Calculated values of mean nearest-neighbour distance, band gap and electron affinity across films that contain carbon

Using r2SCAN+D3(BJ)-ATM as implemented in the unnamed code, we computed the mean nearest-neighbour distance, band gap and electron affinity of 6 films that contain carbon. The table below summarizes these values.

```
crystal	crystal structure	film	mean nearest-neighbour distance (Å)	band gap (eV)	electron affinity (eV)
Si2GeSnC2(11-20)	P3m1	3.5 Å	1.9157	0.80	4.1
Na5LiC6(010)	Imm2	6.1 Å	1.8612	3.90	0.9
KSrCO3F(11-20)	P-6m2	13.1 Å	1.8193	4.30	1.5
CsCSN(100)	Pnma	12.3 Å	1.7857	4.88	0.9
KCaCO3F(11-20)	P-6m2	10.3 Å	1.7619	4.72	1.3
Hf2CN4(10-11)	P-3m1	8.5 Å	1.7051	3.18	2.6
```

The largest band gap in the table belongs to CsCSN(100) (4.88 eV), and the smallest belongs to Si2GeSnC2(11-20) (0.80 eV). In general, the electron affinity is smaller where the band gap is larger, although the trend is not strict. The trend does not hold for KCaCO3F(11-20) and Na5LiC6(010). Although the band gap of KCaCO3F(11-20), 4.72 eV, is larger than that of Na5LiC6(010), 3.90 eV, its electron affinity is larger, at 1.3 eV against 0.9 eV.